## Computed outward shift of the neighbours, maximum shift of a host atom and maximum gap near the Fermi level, point defects in crystals that contain nitrogen

For each of 7 point defects in crystals that contain nitrogen, the file records the outward shift of the neighbours, maximum shift of a host atom and maximum gap near the Fermi level as calculated with PBE using the unnamed code.

\begin{tabular}{lrrrrr}
\hline
crystal & crystal structure & defect & mean outward shift of neighbours (Å) & max. shift of a host atom (Å) & max. gap near the Fermi level (eV) \\
\hline
YGaIn2N4 & Cm & Ga vacancy, cell of 31 atoms & 0.368 & 0.45 & 0.4 \\
AlGaIn2N4 & Pm & In-on-Ga antisite, cell of 32 atoms & 0.163 & 0.17 & 0.8 \\
Sc4In3N7 & C2/m & Sc-on-In antisite (site 2 of 2), cell of 28 atoms & -0.056 & 0.08 & 1.2 \\
YSc2In3N6 & Cm & Sc-on-In antisite (site 1 of 3), cell of 24 atoms & -0.052 & 0.08 & 1.4 \\
GaN & zinc blende & N vacancy, cell of 31 atoms & -0.033 & 0.03 & 2.4 \\
AlN & P6\_3/mmc & N vacancy, cell of 47 atoms & -0.007 & 0.12 & 2.4 \\
Si3Ge3N8 & Cc & Si-on-Ge antisite (site 2 of 3), cell of 28 atoms & -0.085 & 0.10 & 3.2 \\
\hline
\end{tabular}

Crystals with a larger maximum shift of a host atom generally also have a larger outward shift of the neighbours, although the pattern is not without exceptions. One counter-example is the Si-on-Ge antisite in Si3Ge3N8, whose maximum shift of a host atom of 0.10 Å is larger than the 0.03 Å of the N vacancy in GaN. Even so, its outward shift of the neighbours is smaller, at −0.085 Å compared with −0.033 Å. Averaged over the 3 entries that contain gallium, the maximum shift of a host atom is 0.22 Å, compared with 0.10 Å for the rest.